C-axis product of resistivity and mean free path and Drude plasma energy of crystals of two elements

This table brings together 9 crystals of two elements and reports their c-axis product of resistivity and mean free path and Drude plasma energy, which we compute with WC in SIESTA. We derive the mean atomic mass from the formula rather than from the calculations.

```
crystal  structure  mean atomic mass (u)  c-axis product of resistivity and mean free path (×10⁻¹⁶ Ω m²)  Drude plasma energy (eV)
Na2Li        P-3m1                 17.64                                                            14.3                      5.88
CaSi2    CdI2 type                 32.08                                                            49.4                      3.29
SrSi2    CdI2 type                 47.93                                                            45.7                      3.30
LiAg      I4_1/amd                 57.41                                                             8.3                      6.88
AlAg        P4/mmm                 67.43                                                             8.2                      8.38
LiPt       WC type                101.01                                                            32.1                      6.90
PdTe2    CdI2 type                120.54                                                            13.1                      5.80
CuPt       WC type                129.31                                                            12.7                      7.03
AuPd        P4/mmm                151.69                                                            12.5                      6.44
```

Of all entries, AlAg shows the highest Drude plasma energy (8.38 eV), while CaSi2 shows the lowest (3.29 eV). As a rule, the crystals with the larger c-axis product of resistivity and mean free path show the lower Drude plasma energy. Compare LiPt with PdTe2: the c-axis product of resistivity and mean free path of LiPt, 32.1 ×10⁻¹⁶ Ω m², exceeds that of PdTe2, 13.1 ×10⁻¹⁶ Ω m², yet the Drude plasma energy of LiPt, 6.90 eV, is higher than the 5.80 eV of PdTe2. A further exception involves CuPt and LiAg. The c-axis product of resistivity and mean free path of CuPt is larger than that of LiAg (12.7 ×10⁻¹⁶ Ω m² versus 8.3 ×10⁻¹⁶ Ω m²), but the Drude plasma energy of CuPt, at 7.03 eV, is higher than the 6.88 eV of LiAg.